### Table of density of states near the Fermi level and lattice parameter c for crystals of space group Pmc2_1

Here we compare 17 crystals of space group Pmc2_1. For each one the table gives the density of states near the Fermi level and lattice parameter c. The values come from PBEsol calculations in VASP.

| crystal | DOS within 0.2 eV of the Fermi level (states/eV per atom) | c (Å) |
|---|---|---|
| InBPN | 0.10 | 5.186 |
| CoPtSiGe | 0.25 | 5.341 |
| PdPtSiGe | 0.25 | 5.616 |
| HfTiSi2 | 0.27 | 6.672 |
| NiIrSiGe | 0.34 | 5.414 |
| ScVSiGe | 0.40 | 6.665 |
| HfPtSi2 | 0.47 | 6.116 |
| ZrRuSi2 | 0.47 | 5.816 |
| Fe2CS | 0.50 | 4.937 |
| Mn2AsP | 0.53 | 5.269 |
| NbAl2Pt | 0.54 | 4.835 |
| NiPdPtSi | 0.55 | 5.532 |
| ZrHfB2 | 0.55 | 6.518 |
| ZrCoGe2 | 0.61 | 6.162 |
| TiIrSi2 | 0.61 | 6.282 |
| NbWSi2 | 0.67 | 5.929 |
| CrCoAs2 | 0.67 | 5.395 |

CoPtSiGe and Mn2AsP match closely in lattice parameter c, at 5.341 Å and 5.269 Å. In density of states near the Fermi level they differ clearly, with 0.25 states/eV per atom and 0.53 states/eV per atom. We find no clear link between the lattice parameter c and the density of states near the Fermi level in these crystals.